The following table gives the density, minimum optical phonon frequency and maximum zone-centre phonon frequency without LO shift of 9 crystals that contain tantalum. Every value in it was calculated with PBE+D3(BJ) in VASP 6.6.1.

| crystal | structure | density (g/cm³) | min. optical phonon at Γ (cm⁻¹) | max. phonon at Γ, no LO shift (cm⁻¹) |
|---|---|---|---|---|
| TaInSe2S2 | Pm | 6.116 | −111.77 | 328 |
| TaF5 | I4/m | 5.203 | −82.54 | 697 |
| TaBiC2 | R3m | 9.279 | 60.66 | 731 |
| TaS2 | CdI2 type | 7.317 | 226.24 | 377 |
| TaWSe3S | P3m1 | 8.796 | 22.98 | 398 |
| TaInAs2Cl2 | Pm | 5.579 | −58.69 | 249 |
| TaPF8 | Cmmm | 3.870 | −240.86 | 667 |
| TaAlTe4 | P2/m | 7.342 | 30.50 | 280 |
| HfTaSe3S | P3m1 | 7.980 | 26.72 | 336 |

If I compare two crystals from the table, the one with the higher minimum optical phonon frequency more often than not has the higher density. Not every pair fits. For TaS2 and TaWSe3S the minimum optical phonon frequency is 226.24 cm⁻¹ and 22.98 cm⁻¹, the density 7.317 g/cm³ and 8.796 g/cm³, so TaS2 has the lower density in spite of its higher minimum optical phonon frequency. Of the crystals in the table, TaBiC2 has the highest density (9.279 g/cm³) and TaPF8 the lowest (3.870 g/cm³). I follow the usual convention here and print imaginary phonon frequencies with a minus sign. Whenever one appears, the structure in this form is not stable.